Electron affinity, ionisation energy and band gap of films with (11-20) faces

For 15 films with (11-20) faces, the electron affinity, ionisation energy and band gap given below were obtained from PBE+D3 calculations performed in CP2K 2026.2. Geometries were taken from a prior relaxation with PBE.

```
crystal            crystal structure             film  electron affinity (eV)  ionisation energy (eV)  band gap (eV)
LiMgH3(11-20)                    R3c            7.4 Å                    2.46                    5.55            3.1
LaLuO3(11-20)                   P3m1            7.5 Å                    1.25                    4.01            2.8
La2SO2(11-20)                  P-3m1            8.1 Å                    1.61                    4.09            2.5
RbLaO2(11-20)                   R-3m            3.8 Å                    1.15                    3.32            2.2
MgCdSe2(11-20)                  P3m1            8.6 Å                    3.95                    6.05            2.1
GaAl3N4(11-20)                  P3m1            4.7 Å                    3.66                    5.45            1.8
Cd5Te4S(11-20)                   R3m            6.9 Å                    3.87                    5.39            1.5
ZnCdTeSe(11-20)                  R3m            8.8 Å                    3.87                    5.35            1.5
ZnGeO3(11-20)                    R3c            7.6 Å                    5.73                    7.18            1.5
Cd5Te2Se2S(11-20)                R3m            8.9 Å                    4.03                    5.37            1.3
Ca2NF(11-20)                    R-3m            7.1 Å                    1.87                    2.86            1.0
Ge5Sn(11-20)                    P3m1  8.4 Å, H-capped                    3.84                    4.56            0.7
Ga2In2AsP3(11-20)                R3m            6.1 Å                    4.69                    5.26            0.6
GaInSbP(11-20)                   R3m            6.4 Å                    4.69                    4.92            0.2
CaCd2As2(11-20)                P-3m1            6.7 Å                    4.21                    4.41            0.2
```

Crystals with a larger electron affinity tend to have a smaller band gap. MgCdSe2(11-20) and Ca2NF(11-20) run counter to this trend. The electron affinity is 3.95 eV for MgCdSe2(11-20) and 1.87 eV for Ca2NF(11-20), whereas the band gap is 2.1 eV and 1.0 eV, so that the band gap of MgCdSe2(11-20) is larger despite its larger electron affinity.

Likewise, ZnGeO3(11-20) has a larger electron affinity than Ge5Sn(11-20) (5.73 eV and 3.84 eV, respectively), while the band gap of ZnGeO3(11-20) (1.5 eV) is larger than that of Ge5Sn(11-20) (0.7 eV). The 3 crystals that contain lanthanum have a mean band gap of 2.5 eV, the others one of 1.3 eV.